## Change in volume per atom and maximum gap near the Fermi level across a set of point defects in crystals that contain tin

Here are 20 point defects in crystals that contain tin with their change in volume per atom and maximum gap near the Fermi level. Every value comes from an r2SCAN+D3(BJ) calculation in VASP 6.6.1.

| crystal | crystal structure | defect | change in volume (%) | max. gap near the Fermi level (eV) |
|---|---|---|---|---|
| HfSnSe3S | P3m1 | Br-doped, cell of 24 atoms | 2.55 | 0.503 |
| ZnSnTe2 | R3m | Hg-doped, cell of 28 atoms | 1.36 | 0.468 |
| Sn2SeS3 | Cm | 5.56% As | -0.57 | 0.586 |
| HfSnSe4 | P-3m1 | I-doped, cell of 24 atoms | 1.57 | 0.751 |
| PtSnS4 | C2/m | As-doped, cell of 36 atoms | -0.91 | 0.525 |
| ZrSnSe2S2 | P3m1 | Ga-doped, cell of 24 atoms | -1.99 | 0.679 |
| PtSnSe2S2 | P2/m | Rh-doped, cell of 24 atoms | -3.61 | 0.649 |
| Sn4SeS7 | P3m1 | As-doped, cell of 36 atoms | -0.10 | 0.363 |
| PtSnSe3S | Pm | 12.5% Al | -2.38 | 0.468 |
| SnF4 | I4/mmm | In-doped, cell of 25 atoms | 2.12 | 4.126 |
| HfSnSeS3 | P3m1 | Cl-doped, cell of 24 atoms | -0.53 | 0.983 |
| HfSnS4 | P3m1 | Zr-doped, cell of 24 atoms | 0.25 | 1.447 |
| Sn4Se7S | Pm | P-doped, cell of 24 atoms | -2.86 | 0.524 |
| SnSe2 | CdI2 type | Lu-doped, cell of 27 atoms | -0.89 | 0.620 |
| TiSnSeS3 | P3m1 | Zr-doped, cell of 36 atoms | 1.30 | 0.203 |
| SnC | P3m1 | Sb-doped, cell of 30 atoms | 0.62 | 0.856 |
| Sn3Se4S2 | Cm | I-doped, cell of 27 atoms | 4.38 | 0.998 |
| SnS2 | R-3m | Zr-doped, cell of 36 atoms | 0.17 | 1.034 |
| GeSnS4 | P3m1 | 25% Cl | 5.15 | 0.330 |
| Sn2Se3S | Pc | 12.5% Sb | -0.04 | 0.439 |

GeSnS4 with 25% Cl has the largest change in volume per atom in the table, 5.15 %, while Rh-doped PtSnSe2S2 has the smallest, -3.61 %. Plot maximum gap near the Fermi level against change in volume per atom for this set and you get a scatter without an obvious trend.